For 7 films with (110) faces we calculated mean nearest-neighbour distance and surface energy with r2SCAN, using VASP 6.6.1, and collected the results in the table.

\begin{tabular}{lrrrr}
\hline
crystal & crystal structure & film & mean nearest-neighbour distance (Å) & surface energy (J/m²) \\
\hline
TaO2(110) & I4\_1/amd & 4.3 Å & 1.925 & 2.33 \\
NbP(110) & I4\_1md & 7.1 Å & 2.458 & 2.27 \\
Ba2MgSO6(110) & Fm-3m & 11.0 Å & 1.944 & 1.09 \\
Li2Se(110) & antifluorite & 8.5 Å & 2.523 & 0.50 \\
InAgS2(110) & I-42d & 8.4 Å & 2.441 & 0.44 \\
KHg2(110) & Imma & 6.5 Å & 3.206 & 0.31 \\
HgS(110) & zinc blende & 8.3 Å & 2.487 & 0.21 \\
\hline
\end{tabular}

- TaO2(110) tops the table in surface energy with 2.33 J/m², while HgS(110) comes last with 0.21 J/m².
- There is a tendency for the mean nearest-neighbour distance to be smaller in crystals whose surface energy is higher.
- The tendency does not hold for NbP(110) and Ba2MgSO6(110). The surface energy of NbP(110) is higher, at 2.27 J/m² against 1.09 J/m², but its mean nearest-neighbour distance is larger: 2.458 Å against 1.944 Å.
- Of the crystals in the table, 3 contain sulfur. Their mean surface energy is 0.58 J/m², and that of the others is 1.35 J/m².